### A comparison of minimum direct gaps among crystals that contain molybdenum

The following table summarises calculated minimum direct gaps for 8 crystals that contain molybdenum, obtained with PBE+D2 in Quantum ESPRESSO. All structures entering these calculations had previously been relaxed with rev-vdW-DF2. Of the quantities in the table, the mean atomic mass is the one that follows from the formula rather than from a calculation.

| crystal | minimum direct gap (eV) | mean atomic mass (u) |
|---|---|---|
| MoTeSe (Pm) | 0.809 | 101 |
| Mo4Te5Se3 (Pm) | 0.835 | 105 |
| MoSe2 (R3m) | 1.496 | 85 |
| MoTe2 (P6_3/mmc) | 1.026 | 117 |
| MoSe2 (P6_3/mmc) | 1.417 | 85 |
| MoO3 (P2_1/m) | 2.639 | 36 |
| Mo2Te3Se (P3m1) | 0.821 | 109 |
| MoS2 (P6_3/mmc) | 1.666 | 53 |

The minimum direct gap and the mean atomic mass broadly move in opposite directions. Where the minimum direct gap is larger, the mean atomic mass is usually lower. Comparing MoTe2 with MoTeSe shows a departure from the tendency: MoTe2 has the larger minimum direct gap (1.026 eV versus 0.809 eV) but the higher mean atomic mass (117 u versus 101 u). Among all entries, the largest minimum direct gap is found for MoO3 and the smallest minimum direct gap for MoTeSe, with values of 2.639 eV and 0.809 eV respectively. The 4 crystals that contain tellurium have a mean minimum direct gap of 0.873 eV, while the mean for the remaining crystals is 1.804 eV.